We computed the shear modulus, maximum zone-centre phonon frequency without LO shift and bulk modulus of 9 crystals of space group P2/m that contain antimony with MACE-MPA-0 in MACE 0.3.16. The values are listed below. The column with the mean atomic mass contains no calculated values. These follow from the formula of each crystal.

| crystal | shear modulus (GPa) | mean atomic mass (u) | max. phonon at Γ, no LO shift (cm⁻¹) | bulk modulus (GPa) |
|---|---|---|---|---|
| CaTiCd4Sb4 | 12.04 | 102 | 151.5 | 42.87 |
| Y2Sc2AlInSb6 | 26.86 | 95 | 182.5 | 54.92 |
| MnCoSb4 | 45.16 | 100 | 249.3 | 56.93 |
| SrTaZn4Sb4 | 18.35 | 102 | 164.6 | 61.70 |
| Y4SbClO4 | 34.59 | 58 | 412.6 | 72.71 |
| BaSrSb4O12 | 44.35 | 50 | 664.1 | 85.27 |
| ZnNi2PdSb4 | 36.38 | 97 | 218.9 | 90.48 |
| Fe3WSb4 | 48.00 | 105 | 216.1 | 103.81 |
| TaSbO5 | 96.50 | 55 | 856.9 | 176.04 |

Looking down the table, one sees that the mean atomic mass mostly runs opposite to the maximum zone-centre phonon frequency without LO shift: crystals with a higher maximum zone-centre phonon frequency without LO shift usually have a lower mean atomic mass. The trend does not hold for MnCoSb4 and Y2Sc2AlInSb6. Although MnCoSb4 has the higher maximum zone-centre phonon frequency without LO shift of the two (249.3 cm⁻¹ against 182.5 cm⁻¹), its mean atomic mass is higher than that of Y2Sc2AlInSb6 (100 u against 95 u). For the 3 crystals that contain oxygen, the mean maximum zone-centre phonon frequency without LO shift comes to 644.5 cm⁻¹. The other crystals give a mean of 197.2 cm⁻¹.